## Computed mean nearest-neighbour distance, band gap and density of states near the Fermi level for a set of films that contain indium

We calculated the mean nearest-neighbour distance, band gap and density of states near the Fermi level of 15 films that contain indium with PBE as implemented in the unnamed code, and the values are collected in the table.

| crystal | crystal structure | film | mean nearest-neighbour distance (Å) | band gap (eV) | DOS within 0.2 eV of the Fermi level (states/eV per atom) |
|---|---|---|---|---|---|
| Hf2InC(10-10) | P6_3/mmc | 11.5 Å | 2.453 | 0.00 | 0.5 |
| In2Ni3Bi2(010) | C2/m | 10.4 Å | 2.621 | 0.00 | 0.6 |
| InAuPdSn(11-20) | – | 8 Å, In at the surface | 2.744 | 0.00 | 0.5 |
| In2SbP(11-20) | – | 8 Å, P at the surface | 2.760 | 0.00 | 0.4 |
| In2TeSe(110) | P4/mmm | 9.2 Å | 2.920 | 0.00 | 0.4 |
| Al2In2CoAu(11-20) | R-3m | 4.2 Å | 2.556 | 0.00 | 0.7 |
| AlIn6(100) | – | 12 Å, In at the surface | 3.132 | 0.00 | 0.5 |
| In2Au(110) | antifluorite | 7.1 Å | 2.877 | 0.00 | 0.4 |
| MgIn3(100) | I4/mmm | 11.5 Å | 3.252 | 0.00 | 0.4 |
| TiNbInC(11-20) | P-6m2 | 7.9 Å | 2.313 | 0.00 | 0.6 |
| In4CuAg(100) | I422 | 6.9 Å | 2.794 | 0.00 | 0.4 |
| MgIn5(10-10) | – | 10 Å, In at the surface | 3.230 | 0.00 | 0.5 |
| In2Sb(110) | – | 15 Å, Sb at the surface | 3.331 | 0.00 | 0.6 |
| La3In(111) | Cu3Au type | 8.8 Å | 3.443 | 0.00 | 1.4 |
| InTe(001) | – | 9 Å, In at the surface | 3.109 | 0.00 | 0.4 |

Within this table, the mean nearest-neighbour distance could not be predicted from the density of states near the Fermi level. The mean nearest-neighbour distance ranged from 2.313 Å for TiNbInC(11-20) to 3.443 Å for La3In(111).